For 10 point defects in crystals that contain nitrogen we calculated the change in volume per atom and distance to the site's neighbours with PET-MAD-S 1.6, using UPET 0.3.1. The results are collected in the table below.

| crystal | crystal structure | defect | change in volume (%) | mean distance to neighbours (Å) |
|---|---|---|---|---|
| NbCrN | P4/nmm | 12.5% Cu, −1.2% biaxial strain in the (001) plane | 0.08 | 2.177 |
| Ta2Nb3N5 | Amm2 | 10% C | 0.73 | 2.223 |
| Sc3In2N5 | C2/m | Sn-doped, cell of 30 atoms | 0.57 | 2.231 |
| YSc5N6 | P-3m1 | Zr-doped, cell of 36 atoms | 0.57 | 2.241 |
| Ta3CrMo2N6 | P3m1 | 5.56% O | 0.02 | 2.261 |
| HfN | rock salt | 12.5% W | -1.76 | 2.261 |
| HfNb2CN2 | P-3m1 | 25% Zr | 1.65 | 2.334 |
| TiMo3CN3 | P3m1 | P-doped, cell of 32 atoms | 2.76 | 2.336 |
| In3TlN4 | P3m1 | 6.25% Si | 3.64 | 2.458 |
| Ga2AsN | P-4m2 | Se-doped, cell of 32 atoms | 4.74 | 2.573 |

At 2.573 Å, the distance to the site's neighbours of Se-doped Ga2AsN is the largest in the set. The smallest value, 2.177 Å, belongs to NbCrN with 12.5% Cu. Broadly speaking, the change in volume per atom follows the distance to the site's neighbours: where one is larger, the other is usually larger. The comparison of Ta3CrMo2N6 with 5.56% O with Ta2Nb3N5 with 10% C runs counter to this trend. Although Ta3CrMo2N6 with 5.56% O has the larger distance to the site's neighbours of the two (2.261 Å against 2.223 Å), its change in volume per atom is smaller (0.02 % against 0.73 %). The same holds for HfN with 12.5% W relative to Sn-doped Sc3In2N5. Although the distance to the site's neighbours of HfN with 12.5% W (2.261 Å) is larger than that of Sn-doped Sc3In2N5 (2.231 Å), the change in volume per atom of HfN with 12.5% W (-1.76 %) is smaller than that of Sn-doped Sc3In2N5 (0.57 %).